**Point defects in crystals that contain sulfur: maximum shift of a host atom and maximum gap near the Fermi level**

The table below lists the maximum shift of a host atom and maximum gap near the Fermi level of 9 point defects in crystals that contain sulfur, and every value in it was calculated with r2SCAN+D3(BJ)-ATM in the unnamed plane-wave code.

| crystal | crystal structure | defect | max. shift of a host atom (Å) | max. gap near the Fermi level (eV) |
|---|---|---|---|---|
| GaInSeS | P3m1 | Se vacancy (next to 3 Ga), cell of 31 atoms | 0.13 | 0.31 |
| MoS2 | P6_3/mmc | S-on-Mo antisite, cell of 24 atoms | 0.06 | 0.38 |
| Hf5Se9S | P3m1 | Se vacancy (site 3 of 9), cell of 44 atoms | 0.35 | 0.49 |
| Zn2Cd3Te3S2 | R3m | S-on-Te antisite (next to 4 Cd), cell of 30 atoms | 0.43 | 0.61 |
| Cd3Hg2Se2S3 | R3m | Hg-on-Se antisite (next to 4 Hg), cell of 40 atoms | 0.56 | 0.71 |
| In4SeS5 | C2 | S-on-Se antisite, cell of 40 atoms | 0.10 | 0.84 |
| ThSO | P4/nmm | Cu interstitial, cell of 25 atoms | 0.06 | 1.15 |
| Ga4In2SeS5 | – | Ga vacancy (site 3 of 4), sheet, cell of 35 atoms | 1.15 | 1.53 |
| MgCdSeS | P3m1 | Se-on-S antisite, cell of 36 atoms | 0.10 | 2.02 |

For these crystals, the maximum gap near the Fermi level varies without any clear link to the maximum shift of a host atom.